Band gap, mean nearest-neighbour distance and Poisson's ratio in a set of crystals that contain sulfur

Here we look at 14 crystals that contain sulfur. Their band gap, mean nearest-neighbour distance and Poisson's ratio were calculated with AM05, using SIESTA, and are given in the table. Unlike the other columns, the mean atomic mass is taken from the formula and not from the calculations.

<table>
<tr><th>crystal</th><th>structure</th><th>mean atomic mass (u)</th><th>band gap (eV)</th><th>mean nearest-neighbour distance (Å)</th><th>Poisson's ratio</th></tr>
<tr><td>Cd2SeS</td><td>P-4m2</td><td>83.96</td><td>0.94</td><td>2.5554</td><td>0.3733</td></tr>
<tr><td>LiAl5S8</td><td>F-43m</td><td>28.45</td><td>2.11</td><td>2.3268</td><td>0.2829</td></tr>
<tr><td>NbCu3S4</td><td>P-43m</td><td>51.47</td><td>1.72</td><td>2.3263</td><td>0.2356</td></tr>
<tr><td>Cd3SeS2</td><td>Imm2</td><td>80.05</td><td>1.00</td><td>2.5375</td><td>0.3734</td></tr>
<tr><td>Ga2CdS4</td><td>I-4</td><td>54.30</td><td>2.30</td><td>2.3407</td><td>0.2563</td></tr>
<tr><td>Mg2SeS</td><td>P-4m2</td><td>39.91</td><td>2.90</td><td>2.5109</td><td>0.3384</td></tr>
<tr><td>Al5AuS8</td><td>F-43m</td><td>42.03</td><td>1.03</td><td>2.3543</td><td>0.3280</td></tr>
<tr><td>Mg3PbSe2S2</td><td>Cmmm</td><td>62.77</td><td>1.25</td><td>2.7071</td><td>0.2525</td></tr>
<tr><td>Hg3PbS4</td><td>P-43m</td><td>117.15</td><td>0.87</td><td>2.5865</td><td>0.4153</td></tr>
<tr><td>Mg3HgSe2S2</td><td>Cmm2</td><td>61.95</td><td>1.72</td><td>2.5122</td><td>0.3715</td></tr>
<tr><td>SrCu2S2</td><td>I4/mmm</td><td>55.77</td><td>0.96</td><td>2.5261</td><td>0.3179</td></tr>
<tr><td>Cu2PbS2</td><td>I4/mmm</td><td>79.68</td><td>0.16</td><td>2.5322</td><td>0.3430</td></tr>
<tr><td>Hg2SeS</td><td>P-4m2</td><td>128.05</td><td>0.00</td><td>2.6105</td><td>0.4158</td></tr>
<tr><td>CdCuS2</td><td>P3m1</td><td>60.02</td><td>0.00</td><td>2.3336</td><td>0.3959</td></tr>
</table>

Crystals with a larger band gap mostly have a lower Poisson's ratio. This does not hold for Mg2SeS and Mg3PbSe2S2, though: the band gap of Mg2SeS is larger (2.90 eV compared with 1.25 eV), yet its Poisson's ratio is higher than that of Mg3PbSe2S2 (0.3384 compared with 0.2525). For the 3 crystals in the table that contain mercury, the mean Poisson's ratio comes to 0.4009. For all the others it is 0.3179.

The band gaps here come from AM05, which usually gives values smaller than measured ones.